# Calculated bulk modulus, Poisson's ratio, lattice parameter a and formation energy for crystals of space group P2/m that contain gold

The table lists the bulk modulus, Poisson's ratio, lattice parameter a and formation energy of 12 crystals of space group P2/m that contain gold, calculated with PET-OMat-S in UPET.

| crystal | bulk modulus (GPa) | Poisson's ratio | a (Å) | formation energy (eV/atom) |
|---|---|---|---|---|
| NiAu3Sn4 | 78.22 | 0.3740 | 5.441 | -0.1958 |
| Co2NiAuSn4 | 103.63 | 0.3366 | 5.257 | -0.1172 |
| InAgAu2Sn4 | 48.71 | 0.4345 | 5.718 | -0.0594 |
| CoNi2AuSn4 | 102.31 | 0.3404 | 5.208 | -0.1801 |
| LaAlAu3Si | 98.31 | 0.3279 | 5.416 | -0.5616 |
| Au3PdSn4 | 71.04 | 0.3981 | 5.581 | -0.2785 |
| In2NiAu | 87.17 | 0.3505 | 5.674 | -0.1614 |
| InCuAu2Sn4 | 52.18 | 0.4122 | 5.537 | -0.0730 |
| LaAlAu3Ge | 88.61 | 0.3474 | 5.498 | -0.5724 |
| CoNiAu2Sn4 | 93.45 | 0.3245 | 5.320 | -0.1873 |
| Au3Pd2Pt2Rh | 175.81 | 0.3832 | 4.916 | 0.0041 |
| LaAlGaAu3 | 96.91 | 0.3365 | 5.462 | -0.6339 |

The extremes of the bulk modulus were 175.81 GPa for Au3Pd2Pt2Rh and 48.71 GPa for InAgAu2Sn4. A higher bulk modulus was, as a rule, accompanied by a smaller lattice parameter a. One deviation concerned In2NiAu and InCuAu2Sn4. Although In2NiAu had the higher bulk modulus, with 87.17 GPa against 52.18 GPa, its lattice parameter a (5.674 Å) was larger than that of InCuAu2Sn4 (5.537 Å).